# Formation energy and minimum optical phonon frequency across a set of crystals of two elements

For 10 crystals of two elements, the table gives formation energy and minimum optical phonon frequency as calculated with PET-MAD-S 1.6 in UPET.

| crystal | formation energy (eV/atom) | min. optical phonon at Γ (cm⁻¹) |
|---|---|---|
| MgAg (Cmcm) | -0.15 | 53.33 |
| Ru3W2 (I4/mmm) | 0.21 | 54.05 |
| Al3Te4 (Fd-3m) | -0.44 | 63.58 |
| PtGe4 (Ccce) | -0.05 | 79.31 |
| InW3 (Fm-3m) | 0.59 | 79.50 |
| GaP (wurtzite) | -0.51 | 81.14 |
| TaRu11 (R32) | -0.07 | 99.63 |
| RbN3 (P4/mmm) | -0.22 | 102.56 |
| Nb2Mo3 (C2/m) | -0.04 | 124.30 |
| ZnAl (R-3m) | 0.02 | 124.79 |

At the top of the range, InW3 reaches a formation energy of 0.59 eV/atom. At the bottom stands GaP with -0.51 eV/atom. Comparing the minimum optical phonon frequency with the formation energy row by row gives no clear pattern.